### Computed minimum direct gaps for crystals of space group Imm2 that contain germanium

This table gives calculated minimum direct gaps for 9 crystals of space group Imm2 that contain germanium. The calculations used HSE06@PBE and were run in GPAW. All structures had been relaxed with PBE before these calculations. The mean atomic mass is set by the formula alone, not by the calculations.

\begin{tabular}{lrr}
\hline
crystal & minimum direct gap (eV) & mean atomic mass (u) \\
\hline
SiGeC14 & 2.528 & 16.80 \\
Si3Ge3N8 & 3.263 & 29.59 \\
Si5Ge & 1.667 & 35.51 \\
SiGeSn2O8 & 3.152 & 38.84 \\
Si3Ge & 0.985 & 39.22 \\
Si2Ge & 1.677 & 42.93 \\
Ge3Sn3N8 & 1.251 & 49.01 \\
Si4GeSn & 0.923 & 50.61 \\
Sr6SiGeO2 & 0.725 & 65.84 \\
\hline
\end{tabular}

The range of minimum direct gap runs from 0.725 eV for Sr6SiGeO2 up to 3.263 eV for Si3Ge3N8. The minimum direct gap mostly goes down as the mean atomic mass goes up. Compare Si3Ge3N8 and SiGeC14. The mean atomic mass is 29.59 u for Si3Ge3N8 and 16.80 u for SiGeC14, so Si3Ge3N8 has the higher mean atomic mass. Still, its minimum direct gap of 3.263 eV is larger than the 2.528 eV of SiGeC14. SiGeSn2O8 and Si3Ge are almost level in mean atomic mass, at 38.84 u and 39.22 u. In minimum direct gap they are well apart, at 3.152 eV and 0.985 eV.